# Calculated electron affinity and ionisation energy for films with (001) faces

This log entry collects the electron affinity and ionisation energy of 11 films with (001) faces, calculated at the PBEsol level in GPAW.

```
crystal        crystal structure                     film  electron affinity (eV)  ionisation energy (eV)
RbHgSe(001)                    –   7 Å, Rb at the surface                    1.88                    2.87
SrCa2O3(001)                   –  14 Å, Sr at the surface                    0.97                    2.99
ScTaO4(001)                 P2_1                    5.1 Å                    1.42                    4.60
LiScTe4(001)              P2_1/c                    3.5 Å                    4.63                    4.75
Sr3Mn2O5(001)                  –  13 Å, Mn at the surface                    4.50                    4.99
AlN(001)               rock salt                    4.0 Å                    2.01                    5.02
TiO2(001)                 rutile                    4.4 Å                    4.00                    5.39
Al2Si2O7(001)               C2/c                    8.8 Å                    2.17                    6.94
LuNbO4(001)                 P2/c                   10.4 Å                    3.95                    7.30
MgTa2O6(001)            P4_2/mnm                    4.6 Å                    5.82                    7.43
SiO2(001)               P4_32_12                    9.1 Å                    4.71                    7.82
```

Looking down the electron affinity column, the values run from 0.97 eV for SrCa2O3(001) to 5.82 eV for MgTa2O6(001). There is a general tendency for a higher ionisation energy to come with a larger electron affinity. An exception is Al2Si2O7(001) against LiScTe4(001). Its ionisation energy is higher (6.94 eV against 4.75 eV), yet its electron affinity is smaller (2.17 eV against 4.63 eV).